### Point defects in crystals that contain bismuth and their calculated density of states near the Fermi level and change in volume per atom

The table below lists the density of states near the Fermi level and change in volume per atom of 9 point defects in crystals that contain bismuth, all of which were calculated with PBE in the unnamed plane-wave code.

| crystal | crystal structure | defect | DOS within 0.4 eV of the Fermi level (states/eV per atom) | change in volume (%) |
|---|---|---|---|---|
| PtBi2 | Pa-3 | 12.5% Ag | 0.45 | 1.3 |
| PdBi2 | C2/m | 4.17% Sn | 0.45 | -0.6 |
| In3TlBi3Sb | Amm2 | 16.7% Zn | 0.44 | -1.9 |
| GaBi | P4/nmm | 6.25% Cd | 0.41 | 0.5 |
| Ga4Bi3Sb | I4mm | S-doped, cell of 32 atoms | 0.33 | -0.7 |
| Sr4Sn2BiSbP4 | I4mm | Ba-doped, cell of 24 atoms | 0.32 | 1.5 |
| BaBiO3 | C2/m | 16.7% N | 0.19 | -2.1 |
| Ga4Bi3As | Amm2 | Ge-doped, cell of 32 atoms | 0.18 | -0.4 |
| Ga2BiSb | R3m | 14.3% Te | 0.13 | 0.6 |

No evident connection between the change in volume per atom and the density of states near the Fermi level can be read from the table.